**Computed effective electron mass, minimum direct gap and effective hole mass of crystals of space group P3m1**

The table below covers 8 crystals of space group P3m1. Its columns give the effective electron mass, minimum direct gap and effective hole mass. None of these values was measured. They come from mBJ calculations in VASP. The geometry of each crystal was relaxed earlier, using PBEsol. The column for mean atomic mass needs no calculation. The formula gives it directly.

\begin{tabular}{lrrrr}
\hline
crystal & electron mass (mₑ) & minimum direct gap (eV) & hole mass (mₑ) & mean atomic mass (u) \\
\hline
MgBeSe2 & 0.284 & 3.817 & 0.71 & 47.81 \\
Cd4SiGeO8 & 0.387 & 3.361 & 1.77 & 48.45 \\
MgZn2SeS2 & 0.262 & 3.286 & 0.52 & 49.69 \\
Zn8SeS7 & 0.265 & 3.144 & 0.58 & 51.65 \\
MgZnSe2 & 0.224 & 3.098 & 0.54 & 61.91 \\
Mg4TeSeS2 & 0.323 & 2.672 & 0.59 & 45.99 \\
MgCdSe2 & 0.220 & 2.651 & 0.56 & 73.66 \\
MgHgSe2 & 0.138 & 1.193 & 0.33 & 95.71 \\
\hline
\end{tabular}

Crystals with a larger minimum direct gap tend to have a larger effective electron mass as well. Compare MgZn2SeS2 with Mg4TeSeS2. The minimum direct gap is 3.286 eV for MgZn2SeS2 and 2.672 eV for Mg4TeSeS2. By the tendency, you would expect the opposite of what we find: the effective electron mass of MgZn2SeS2 is smaller, 0.262 mₑ against 0.323 mₑ.